The following table reports calculated volume per atom and density for 18 crystals that contain silver, obtained with PBE in GPAW. The mean atomic mass is determined by the composition and is therefore not an outcome of the calculations.

| crystal | structure | volume per atom (Å³) | density (g/cm³) | mean atomic mass (u) |
|---|---|---|---|---|
| Li3Be4AgP4 | I4mm | 13.52 | 2.953 | 24.05 |
| ZnBe4Ag | F-43m | 10.49 | 5.522 | 34.88 |
| Na3Ag2Cl5 | C2/m | 22.56 | 3.400 | 46.20 |
| AgReO4 | I4_1/a | 14.98 | 6.617 | 59.68 |
| KAgMo2C2 | P-6m2 | 15.76 | 6.372 | 60.48 |
| Li3Ag5 | P3m1 | 17.47 | 6.656 | 70.02 |
| AgSbS2 | R-3m | 21.53 | 5.665 | 73.44 |
| KAg | P4/mmm | 34.68 | 3.518 | 73.48 |
| LiAg2 | P-62m | 16.68 | 7.391 | 74.23 |
| Ga6AgPd | P4/mmm | 19.00 | 6.910 | 79.08 |
| Rb2ScAgBr6 | Fm-3m | 33.72 | 3.955 | 80.32 |
| NaAgSn | P6_3/mmc | 22.95 | 6.019 | 83.19 |
| Sr2Zn5Ag5 | P6mm | 20.74 | 6.947 | 86.79 |
| Ni3Ag3Sn2 | Pmm2 | 16.17 | 9.463 | 92.14 |
| ZnAg6Si | Pmm2 | 17.07 | 9.008 | 92.59 |
| InAgSn2 | C2/m | 25.27 | 7.559 | 115.03 |
| Ag2AuSn | Heusler | 19.70 | 11.198 | 132.85 |
| AgW | CsCl type | 16.60 | 14.593 | 145.86 |

For the majority of entries, a crystal whose mean atomic mass is higher than that of another also has a higher density. For Rb2ScAgBr6 and AgReO4 the trend is reversed: Rb2ScAgBr6 has the higher mean atomic mass of the two (80.32 u against 59.68 u), while its density is lower (3.955 g/cm³ against 6.617 g/cm³). The lower density of Rb2ScAgBr6 despite its heavier atoms follows from the room they occupy: the volume per atom is 33.72 Å³, against 14.98 Å³ for AgReO4. As density equals the mean atomic mass divided by the volume per atom, the larger volume outweighs the larger mass. The same kind of exception also holds for KAg and KAgMo2C2, where the mean atomic mass of KAg (73.48 u) is higher than that of KAgMo2C2 (60.48 u), although the density of KAg (3.518 g/cm³) is lower than the 6.372 g/cm³ of KAgMo2C2. KAg has the heavier atoms, yet it is less dense than KAgMo2C2. The reason is the volume per atom, 34.68 Å³ for KAg and 15.76 Å³ for KAgMo2C2, which rises by more than the mass does, and density is simply the mean atomic mass divided by this volume. The highest density in the table belongs to AgW (14.593 g/cm³) and the lowest density to Li3Be4AgP4 (2.953 g/cm³).